## Crystals that contain magnesium and their calculated band gaps

Calculations with LDA in CP2K supply the band gaps of the 10 crystals that contain magnesium shown below. The crystal structures had previously been relaxed with PBE, and these calculations were made on the relaxed structures. The values of mean atomic mass are taken from the formula of each crystal and were not calculated.

| crystal | mean atomic mass (u) | band gap (eV) |
|---|---|---|
| MgZnF4 (P-42_1m) | 27.61 | 4.3 |
| MgO (rock salt) | 20.15 | 4.2 |
| MgTiO3 (Pnma) | 24.03 | 2.3 |
| MgSiN2 (R3m) | 20.10 | 1.5 |
| Mg4SnO5 (R-3m) | 29.59 | 0.8 |
| MgCo6Ge6 (P6/mmm) | 62.59 | 0.0 |
| MgZn4O8 (F-43m) | 31.83 | 0.0 |
| MgSnN2 (R3m) | 42.76 | 0.0 |
| MgHg2Te2Se (I-4m2) | 126.61 | 0.0 |
| Mg7V (I4/mmm) | 27.63 | 0.0 |

Crystals with a higher mean atomic mass tend, on the whole, to have a smaller band gap. The tendency does not hold for MgZnF4 and MgSiN2. With a mean atomic mass of 27.61 u, MgZnF4 lies above MgSiN2 at 20.10 u, yet the band gap of MgZnF4 is larger, with 4.3 eV against 1.5 eV. A similar mean atomic mass, 20.15 u for MgO and 20.10 u for MgSiN2, is accompanied here by a distinct difference in band gap, 4.2 eV as compared with 1.5 eV.